### Calculated volume per atom, formation energy and density of states near the Fermi level of crystals of space group C2/m that contain tungsten

The table lists the volume per atom, formation energy and density of states near the Fermi level of 12 crystals of space group C2/m that contain tungsten, calculated with PBEsol in VASP 6.6.1. The mean atomic mass follows directly from each formula.

\begin{tabular}{lrrrr}
\hline
crystal & volume per atom (Å³) & mean atomic mass (u) & formation energy (eV/atom) & DOS within 0.2 eV of the Fermi level (states/eV per atom) \\
\hline
WN & 10.73 & 98.92 & -0.28 & 0.21 \\
TaW4 & 16.02 & 183.26 & -0.07 & 0.38 \\
Cr3W4 & 13.96 & 127.34 & 0.12 & 0.67 \\
Zr2Ta2ReW & 18.65 & 152.40 & -0.22 & 0.61 \\
TiAl6W & 15.08 & 49.20 & -0.29 & 0.24 \\
NbAl6W & 15.26 & 54.83 & -0.27 & 0.42 \\
W2Mo3 & 15.50 & 131.11 & -0.01 & 0.54 \\
TaWSiC & 12.87 & 101.22 & -0.22 & 0.40 \\
W2As3 & 17.10 & 118.49 & -0.12 & 0.37 \\
TaW & 16.56 & 182.39 & -0.08 & 0.66 \\
WMo5 & 15.41 & 110.60 & -0.01 & 0.58 \\
HfNi4W & 12.89 & 99.52 & -0.28 & 0.49 \\
\hline
\end{tabular}

A higher mean atomic mass tends to go with a larger volume per atom. Exceptions exist. For TaWSiC, the mean atomic mass is 101.22 u and the volume per atom 12.87 Å³, for TiAl6W they are 49.20 u and 15.08 Å³, so the mean atomic mass of TaWSiC is higher while its volume per atom is smaller. One more counterexample is given by TaW4 and Zr2Ta2ReW. The mean atomic mass of TaW4, 183.26 u, is higher than the 152.40 u of Zr2Ta2ReW, yet the volume per atom of TaW4, 16.02 Å³, is smaller than the 18.65 Å³ of Zr2Ta2ReW. The volume per atom is largest for Zr2Ta2ReW and smallest for WN, at 18.65 Å³ and 10.73 Å³.